The density, minimum optical phonon frequency and bulk modulus of 10 crystals of space group Cm are given below. Each value is a calculated result. The calculations used MACE-MPA-0 in MACE 0.3.16.

<table>
<tr><th>crystal</th><th>density (g/cm³)</th><th>min. optical phonon at Γ (cm⁻¹)</th><th>bulk modulus (GPa)</th></tr>
<tr><td>MgSnS3</td><td>3.5</td><td>53</td><td>48.82</td></tr>
<tr><td>AlGa2BSb4</td><td>5.2</td><td>50</td><td>56.00</td></tr>
<tr><td>Si5Ge7</td><td>4.1</td><td>81</td><td>81.21</td></tr>
<tr><td>AlGa4BP6</td><td>3.6</td><td>78</td><td>81.72</td></tr>
<tr><td>Si3Ge2Sn3C4</td><td>5.2</td><td>72</td><td>98.88</td></tr>
<tr><td>Mg2Zn3CdO6</td><td>4.8</td><td>60</td><td>112.10</td></tr>
<tr><td>Zn3Al2SnO8</td><td>5.3</td><td>91</td><td>164.16</td></tr>
<tr><td>Ti5GeSnC5</td><td>5.7</td><td>113</td><td>177.73</td></tr>
<tr><td>NbMo2Si5Ge</td><td>6.5</td><td>162</td><td>209.09</td></tr>
<tr><td>FeNiB</td><td>7.8</td><td>108</td><td>226.81</td></tr>
</table>

The density mostly grows with the bulk modulus. A few crystals may break this pattern. AlGa4BP6 and AlGa2BSb4 go against this tendency. AlGa4BP6 has the higher bulk modulus, 81.72 GPa against 56.00 GPa. Yet its density is lower, 3.6 g/cm³ against 5.2 g/cm³. Of all crystals here, FeNiB has the highest density. Its value is 7.8 g/cm³. The lowest density is that of MgSnS3, at 3.5 g/cm³.